Given below are substitution energy and change in volume per atom of 10 aluminium-doped crystals, as calculated with PET-OMat-S using UPET 0.3.1.

| crystal | crystal structure | defect | substitution energy (eV) | change in volume (%) |
|---|---|---|---|---|
| GaN | wurtzite | Al-doped, cell of 36 atoms | -1.858 | -0.55 |
| Si3Ge3N8 | Cc | Al-doped, cell of 28 atoms | -1.757 | 0.15 |
| Fe2CoNi2 | I4/mmm | Al-doped, cell of 25 atoms | -1.148 | 0.82 |
| KNi2Se2 | I4/mmm | Al-doped, cell of 25 atoms | -1.046 | 1.70 |
| InTe | rock salt | Al-doped, cell of 32 atoms | 0.266 | -0.83 |
| CdTe | zinc blende | Al-doped, cell of 32 atoms | 0.323 | -0.60 |
| Li3Ga2 | R-3m | Al-doped, cell of 35 atoms | 0.337 | 0.47 |
| La3Si2 | P4/mbm | Al-doped, cell of 30 atoms | 0.819 | 0.87 |
| RuWSi | P-62m | Al-doped, cell of 27 atoms | 0.983 | 0.56 |
| KMgF3 | cubic perovskite | Al-doped, cell of 35 atoms | 2.381 | -0.29 |

The substitution energy ranges from -1.858 eV for Al-doped GaN to 2.381 eV for Al-doped KMgF3. The change in volume per atom and the substitution energy appear unrelated here. Neutral defects are considered. Energies are given for atoms exchanged with the pure elements.